## A table of elastic constant C11, elastic constant C33 and elastic constant C12 for crystals of three elements

For 11 crystals of three elements, the elastic constant C11, elastic constant C33 and elastic constant C12 were calculated with PBEsol. The calculations were done in the unnamed code. The table shows the results. The mean atomic mass follows from the formula alone. No calculation was needed for it.

```
crystal            C11 (GPa)  mean atomic mass (u)  C33 (GPa)  C12 (GPa)
TaV2N3 (R32)          640.69                 54.14        903     216.72
Ta2Nb2C3 (R3m)        521.62                 83.39        513     165.17
NbCo2Ru (P4/mmm)      388.86                 77.96        397     238.47
Al2Ru3Mo3 (R32)       357.31                 80.63        354     180.56
AlGa2N3 (P6_3mc)      355.38                 34.74        381     130.96
Lu3InN4 (I4/mmm)      354.20                 86.97        336      90.05
Mg3Zn2O5 (R-3m)       311.62                 28.37        326     100.37
Ti2InW (P4/mmm)       247.64                 98.60        183     112.46
Ti3Al2W (P4/mmm)      204.51                 63.57        185     127.31
Ti2Al5Mo (P4/mmm)     176.75                 40.82        203     133.28
ZrSn3Te8 (R-3m)        40.09                122.35         36      25.95
```

The highest elastic constant C33 in the table belongs to TaV2N3 (903 GPa). The lowest elastic constant C33 belongs to ZrSn3Te8 (36 GPa). The columns for elastic constant C11 and elastic constant C33 show a trend. The elastic constant C33 mostly increases as the elastic constant C11 increases.

Comparing Ti2InW and Ti2Al5Mo shows an exception. The elastic constant C11 is higher for Ti2InW (247.64 GPa) than for Ti2Al5Mo (176.75 GPa). The elastic constant C33, however, is lower for Ti2InW (183 GPa) than for Ti2Al5Mo (203 GPa). I split the table into two groups. The 3 crystals that contain nitrogen have a mean elastic constant C33 of 540 GPa. For the rest, the mean is 275 GPa.